Calculated Fermi velocity and density of states near the Fermi level of crystals of four elements

CP2K was used with PBEsol to calculate the Fermi velocity and density of states near the Fermi level of 8 crystals of four elements. The table gives the results. The geometries were not relaxed in these runs. They had been relaxed with r2SCAN before. Mean atomic mass depends only on the formula. It is not a result of the calculations.

```
crystal   structure  mean Fermi velocity (×10⁵ m/s)  mean atomic mass (u)  DOS within 0.2 eV of the Fermi level (states/eV per atom)
NbVSiC          R3m                             3.5                  46.0                                                       0.91
TaMoSiC         R3m                             3.8                  79.2                                                       0.79
TiAlCoCu       Pmm2                             3.2                  49.3                                                       0.75
TiVSiGe        Cmm2                             3.1                  49.9                                                       0.67
HfTaSiC         R3m                             4.1                  99.9                                                       0.63
HfTiSiGe       Cmm2                             3.7                  81.8                                                       0.55
ZrHfSiC         R3m                             5.8                  77.5                                                       0.36
HfWSiC          R3m                             3.6                 100.6                                                       0.30
```

Crystals with a higher mean atomic mass mostly have a lower density of states near the Fermi level. TaMoSiC and TiVSiGe break the tendency. With 79.2 u, the mean atomic mass of TaMoSiC is higher than the 49.9 u of TiVSiGe. Its density of states near the Fermi level, 0.79 states/eV per atom, is higher than the 0.67 states/eV per atom of TiVSiGe. The mean density of states near the Fermi level is 0.46 states/eV per atom for the 4 crystals that contain hafnium. It is 0.78 states/eV per atom for the remaining ones.